### Mean nearest-neighbour distance, minimum optical phonon frequency and elastic constant C12 in a set of crystals that contain ruthenium

We used UPET with PET-OMAD-S to calculate the mean nearest-neighbour distance, minimum optical phonon frequency and elastic constant C12 of 9 crystals that contain ruthenium. The table shows what came out.

| crystal | mean nearest-neighbour distance (Å) | min. optical phonon at Γ (cm⁻¹) | C12 (GPa) |
|---|---|---|---|
| MgRuAs2 (R3m) | 2.40 | 19 | 149 |
| CdRuAsP (R3m) | 2.33 | 38 | 128 |
| Ru3O (P-31c) | 2.23 | 52 | 192 |
| TiNb2Ru3 (P4/mmm) | 2.67 | 71 | 152 |
| LaRu2Si2 (I4/mmm) | 2.55 | 107 | 126 |
| TaAgPtRu (F-43m) | 2.72 | 125 | 253 |
| NbAl2Ru (I-4m2) | 2.73 | 140 | 124 |
| Ti2CuRu (P4mm) | 2.56 | 151 | 128 |
| ZrRuSb (half-Heusler) | 2.71 | 156 | 106 |

When we compare the minimum optical phonon frequency with the mean nearest-neighbour distance, we see that a higher minimum optical phonon frequency usually comes with a larger mean nearest-neighbour distance. Ru3O and MgRuAs2 depart from this pattern. The minimum optical phonon frequency is higher for Ru3O (52 cm⁻¹) than for MgRuAs2 (19 cm⁻¹), yet the mean nearest-neighbour distance of Ru3O, at 2.23 Å, is smaller than the 2.40 Å found for MgRuAs2. Ti2CuRu and TaAgPtRu also break the pattern: Ti2CuRu has the higher minimum optical phonon frequency (151 cm⁻¹ against 125 cm⁻¹), yet its mean nearest-neighbour distance of 2.56 Å is smaller than the 2.72 Å of TaAgPtRu. Looking at the minimum optical phonon frequency, the two ends are ZrRuSb (156 cm⁻¹) and MgRuAs2 (19 cm⁻¹).